A table of band gap and maximum zone-centre phonon frequency without LO shift for crystals that contain hafnium

The 11 crystals that contain hafnium in the table were treated with PBEsol in VASP, and their band gap and maximum zone-centre phonon frequency without LO shift are given as calculated. Calculated with PBEsol, band gaps tend to fall short of measured ones. The calculations leave open whether each of these crystals can be made, and several exist only as theoretical structures.

| crystal | band gap (eV) | max. phonon at Γ, no LO shift (cm⁻¹) |
|---|---|---|
| ZrHfSi2O8 (P-4m2) | 3.4 | 867 |
| ZrHf2CN (R3m) | 0.0 | 591 |
| Hf2Si3C5 (P3m1) | 1.1 | 877 |
| SrHfTiSnO6 (Pmm2) | 1.5 | 793 |
| ScHfSn (P4/nmm) | 0.0 | 203 |
| ZrHfN2 (R3m) | 0.0 | 539 |
| KLaHf2O6 (Amm2) | 3.5 | 781 |
| HfSnS4 (P2_1) | 0.8 | 379 |
| Hf2TaC2N (P3m1) | 0.0 | 641 |
| BaNaHfNbO6 (F-43m) | 2.4 | 867 |
| SrHfO3 (Imma) | 4.0 | 820 |

Crystals that contain oxygen, 5 in number, average 3.0 eV in band gap, while the remainder average 0.3 eV. Ordered by band gap, the crystals fall roughly into the same order of maximum zone-centre phonon frequency without LO shift. The trend does not hold for KLaHf2O6 relative to Hf2Si3C5. The band gap is larger for KLaHf2O6 (3.5 eV) than for Hf2Si3C5 (1.1 eV), while the maximum zone-centre phonon frequency without LO shift is lower for KLaHf2O6 (781 cm⁻¹) than for Hf2Si3C5 (877 cm⁻¹).